# Calculated ionisation energy, minimum direct gap and surface energy of films that contain tellurium

Calculations with r2SCAN in VASP gave the ionisation energy, minimum direct gap and surface energy shown here. The set covers 13 films that contain tellurium.

```
crystal           crystal structure    film  ionisation energy (eV)  minimum direct gap (eV)  surface energy (J/m²)
Mg2Zn2CdTe5(010)               Imm2   4.4 Å                   5.794                     2.54                    0.3
ZnTe(110)               zinc blende   8.7 Å                   5.458                     2.33                    0.3
Zn5Te4Se(11-20)                 R3m   8.5 Å                   5.547                     2.23                    0.3
Cd2TeSe(11-20)                 P3m1   6.7 Å                   5.853                     2.09                    0.3
YbTe(001)                 rock salt   9.3 Å                   4.842                     2.06                    0.4
ZnHgTeSe(11-20)                P3m1   8.5 Å                   5.484                     1.52                    0.1
PbTe(001)                 rock salt  12.9 Å                   4.760                     1.42                    0.2
Cs2Te3(110)                  Cmc2_1  13.7 Å                   4.101                     1.03                    0.1
TlAgTe(010)                    Pnma   7.3 Å                   4.677                     0.96                    0.3
MgTe(110)                 rock salt  16.7 Å                   4.941                     0.95                    0.5
LaAsTe(010)                    Pnma   8.3 Å                   4.305                     0.91                    0.8
Sn2Te5(010)                    C2/m   8.6 Å                   4.902                     0.89                    0.3
SnPb4Te2S3(010)                I4mm   9.3 Å                   4.090                     0.56                    0.2
```

Of all entries, Cd2TeSe(11-20) shows the highest ionisation energy, 5.853 eV. At the other end is SnPb4Te2S3(010), with 4.090 eV. In most cases, where the ionisation energy is higher, the minimum direct gap is larger.

The trend fails for Sn2Te5(010) against Cs2Te3(110). Ionisation energy: 4.902 eV and 4.101 eV. Minimum direct gap: 0.89 eV and 1.03 eV. The minimum direct gap of Sn2Te5(010) is smaller despite the higher ionisation energy. Ionisation energy: 4.842 eV for YbTe(001), 4.902 eV for Sn2Te5(010). Minimum direct gap: 2.06 eV and 0.89 eV. Close in the first, clearly apart in the second.